This table gives calculated values, not measured ones: the density, band gap and mean nearest-neighbour distance of 9 crystals that contain calcium, obtained with r2SCAN+D4 in VASP.

\begin{tabular}{lrrrr}
\hline
crystal & structure & density (g/cm³) & band gap (eV) & mean nearest-neighbour distance (Å) \\
\hline
CaH2O2 & P-3m1 & 2.3 & 4.933 & 1.2455 \\
CaTl & CsCl type & 7.1 & 0.000 & 3.3336 \\
CsCaIBr2 & Pmma & 3.8 & 4.471 & 3.0956 \\
KCaF3 & cubic perovskite & 2.6 & 7.116 & 2.3931 \\
CaMg2As2 & P-3m1 & 3.4 & 1.652 & 2.7197 \\
CaCd & CsCl type & 4.6 & 0.000 & 3.2941 \\
RbCaIBr2 & Pmma & 3.5 & 4.219 & 3.0410 \\
Ca3Ga & Fm-3m & 2.6 & 0.000 & 3.3898 \\
Ca2PI & R-3m & 3.4 & 1.953 & 2.9802 \\
\hline
\end{tabular}

Crystals with a larger band gap mostly have a smaller mean nearest-neighbour distance. CsCaIBr2 departs from this tendency: its band gap is larger than that of CaMg2As2 (4.471 eV against 1.652 eV), yet its mean nearest-neighbour distance is larger (3.0956 Å against 2.7197 Å).